Values of distance to the site's neighbours, change in volume per atom and gap between filled and empty levels for 9 point defects in crystals that contain silver. They were calculated in VASP 6.6.1 with HSE06.

```
crystal,crystal structure,defect,mean distance to neighbours (Å),change in volume (%),gap between filled and empty levels (eV)
VAg3Te4,P-43m,12.5% Bi,2.7798,0.163,0.00
AgInTe2,P-4m2,"Si-doped, cell of 32 atoms",2.5882,-0.898,0.00
Ag2HgSiTe2Se2,C2,"Li-doped, cell of 32 atoms",2.6885,-1.165,0.00
Ga2CuAgTe2Se2,C2,25% Zn,2.5597,-0.476,0.00
ScZrAgSe4,Imma,"Te-doped, cell of 56 atoms",2.8398,0.667,0.99
InAgSe2,I-42d,"S-doped, cell of 40 atoms",2.5330,-0.700,1.08
AlAgS2,P3m1,25% Se,2.4878,4.080,2.21
Mg2AlAgTe4,I-42m,"S-doped, cell of 40 atoms",2.4937,-1.891,2.65
AlAgO2,P6_3/mmc,"Ga-doped, cell of 32 atoms",1.9786,1.170,2.82
```

Crystals that contain aluminium number 3. On average their gap between filled and empty levels is 2.56 eV. For the remaining crystals it is 0.35 eV. The distance to the site's neighbours mostly runs against the gap between filled and empty levels. A larger gap between filled and empty levels tends to mean a smaller distance to the site's neighbours. Compare Te-doped ScZrAgSe4 with Si-doped AgInTe2. Te-doped ScZrAgSe4 has the larger gap between filled and empty levels (0.99 eV against 0.00 eV), but its distance to the site's neighbours is larger (2.8398 Å against 2.5882 Å).